For 10 crystals of four elements, volume per atom, density and Fermi velocity were computed at the PBE level with CP2K, as listed below. The mean atomic mass is derived from the composition alone, not from the calculations.

| crystal | structure | volume per atom (Å³) | mean atomic mass (u) | density (g/cm³) | mean Fermi velocity (×10⁵ m/s) |
|---|---|---|---|---|---|
| ZrNbCN | R3m | 11.9 | 52.5 | 7.330 | 6.594 |
| TaNbSiC | P4/mmm | 14.1 | 78.5 | 9.221 | 6.092 |
| ZrHfCN | P3m1 | 12.4 | 73.9 | 9.886 | 5.191 |
| NbCrCN | P4/mmm | 10.4 | 42.7 | 6.840 | 5.187 |
| ScTaZnPt | P4mm | 17.4 | 121.6 | 11.627 | 3.717 |
| TiCoRuMo | Pmmm | 14.0 | 76.0 | 9.022 | 3.532 |
| HfAlCoRh | P4mm | 14.6 | 91.8 | 10.415 | 3.439 |
| YTaZnRe | F-43m | 18.4 | 130.4 | 11.735 | 3.161 |
| ZrVSiGe | Pmm2 | 16.6 | 60.7 | 6.081 | 2.879 |
| ZnCoTeO | R3m | 17.2 | 67.0 | 6.472 | 2.125 |

A larger volume per atom tends to go with a lower Fermi velocity in this set. Compare TaNbSiC with NbCrCN: volume per atom 14.1 Å³ and 10.4 Å³, Fermi velocity 6.092 ×10⁵ m/s and 5.187 ×10⁵ m/s. Here the larger volume per atom comes with the higher Fermi velocity.

PBE usually gives volumes slightly larger than measured, and so densities slightly too low.